## Table of formation energy, minimum optical phonon frequency and maximum zone-centre phonon frequency without LO shift for crystals of four elements

This table contains 8 crystals of four elements together with their formation energy, minimum optical phonon frequency and maximum zone-centre phonon frequency without LO shift. None of the values were taken from elsewhere, since I calculated all of them with MACE-MPA-0 in MACE 0.3.16.

```
crystal              formation energy (eV/atom)  min. optical phonon at Γ (cm⁻¹)  max. phonon at Γ, no LO shift (cm⁻¹)
Al2Co2CuIr (P-4m2)                       0.0482                            −39.4                                375.71
CaInAgSe3 (Cm)                          −0.8548                             23.2                                208.82
Sc3Al2BN6 (C2/m)                        −1.2230                           −643.1                               1298.72
HfTi2Pb3O9 (P4/mmm)                     −2.5158                           −201.4                                766.72
Sr3Ti2PbO9 (P4/mmm)                     −2.7475                           −216.5                                781.23
Sr2TiSnO6 (I4/m)                        −2.8344                            −43.6                                742.75
ZrHfNb2O8 (P2)                          −3.0527                             70.9                                634.43
LuYAl2O6 (R32)                          −3.4475                            −48.3                                753.72
```

The formation energy ranges from −3.4475 eV/atom for LuYAl2O6 to 0.0482 eV/atom for Al2Co2CuIr. I could not find any clear relation between the formation energy and the maximum zone-centre phonon frequency without LO shift in this table. The 5 crystals that contain oxygen have a mean formation energy of −2.9196 eV/atom, while the others have a mean of −0.6765 eV/atom. I have listed imaginary phonon frequencies as negative numbers in the table. Wherever one appears, the structure is not stable in this form.